# Computed values of maximum atomic spin moment and density of states near the Fermi level for point defects in crystals that contain oxygen

I used the unnamed code with r2SCAN+rVV10 to calculate the maximum atomic spin moment and density of states near the Fermi level of 8 point defects in crystals that contain oxygen. The table collects the results. I had relaxed the crystal structures with r2SCAN before these calculations.

| crystal | crystal structure | defect | max. spin moment of an atom (μB) | DOS within 0.4 eV of the Fermi level (states/eV per atom) |
|---|---|---|---|---|
| Ba4LaRu3O12 | C2/m | Fe-doped, cell of 40 atoms | 1.620 | 0.225 |
| CaRuPb2O6 | R-3 | Pb vacancy, cell of 29 atoms | 1.174 | 0.259 |
| CrAg2O2 | P-3m1 | Ag-on-Cr antisite, cell of 35 atoms | 2.320 | 0.268 |
| Sr2FeCuSO3 | P4/nmm | 25% Y | 3.592 | 0.177 |
| Sr2VO4 | I4/mmm | Bi-doped, cell of 35 atoms | 0.584 | 0.201 |
| V2O3 | R-3c | Cd-doped, cell of 40 atoms | 1.713 | 0.418 |
| Ba2RuPbO6 | I4/m | Pb-on-Ba antisite, cell of 30 atoms | 1.817 | 0.143 |
| BaFeO3 | P6_3/mmc | S-doped, cell of 30 atoms | 3.777 | 0.247 |

In this table the highest density of states near the Fermi level belongs to Cd-doped V2O3, with 0.418 states/eV per atom, and the lowest density of states near the Fermi level to the Pb-on-Ba antisite in Ba2RuPbO6, with 0.143 states/eV per atom. The density of states near the Fermi level and the maximum atomic spin moment do not appear to be related in any clear way here.